We report here the maximum atomic spin moment and gap between filled and empty levels of 16 point defects in crystals that contain nitrogen, each calculated with HSE06@PBE in GPAW. All calculations were performed on structures relaxed beforehand with r2SCAN.

| crystal | crystal structure | defect | max. spin moment of an atom (μB) | gap between filled and empty levels (eV) |
|---|---|---|---|---|
| AlGaB2N4 | Amm2 | N vacancy (next to 2 Al and 2 B), cell of 31 atoms | 0.062 | 1.20 |
| AlBN2 | R3m | N vacancy (next to 1 B), cell of 27 atoms | 0.087 | 1.33 |
| Hf2N2O | C2/m | 8.33% C | 0.143 | 1.28 |
| Ga3AsN2 | Cmc2_1 | Ga vacancy (3-fold site), cell of 35 atoms | 0.143 | 0.54 |
| B2PN | R3m | P vacancy, cell of 51 atoms | 0.156 | 1.74 |
| Ta3NbN4O4 | Cm | 12.5% C | 0.167 | 0.63 |
| Si5Ge7N16 | P1 | N interstitial, cell of 29 atoms | 0.169 | 2.07 |
| Al5GaN6 | R3 | 4.17% C | 0.178 | 1.42 |
| BaSi6N8 | Imm2 | 6.25% C | 0.179 | 1.52 |
| SiGeN2O | Cm | Sb-doped, cell of 35 atoms | 0.182 | 1.48 |
| NaNO3 | R-3c | 8.33% F | 0.189 | 2.79 |
| Al6PN5 | Cm | Al vacancy (site 2 of 6), cell of 35 atoms | 0.217 | 1.36 |
| Si3N4 | I-43d | C-doped, cell of 28 atoms | 0.223 | 2.29 |
| LiH2N | I-4 | 12.5% C | 0.255 | 3.20 |
| CsCSN | Pnma | Ga-doped, cell of 32 atoms | 0.286 | 2.11 |
| ZnH8Br2N4 | C2/m | N-on-Br antisite, cell of 30 atoms | 0.635 | 3.25 |

Across the table, maximum atomic spin moment and gap between filled and empty levels broadly rise together. One departure from this trend involves the Al vacancy in Al6PN5 and the N interstitial in Si5Ge7N16: although the maximum atomic spin moment of the Al vacancy in Al6PN5 is larger (0.217 μB versus 0.169 μB), its gap between filled and empty levels, 1.36 eV, is smaller than that of the N interstitial in Si5Ge7N16, 2.07 eV.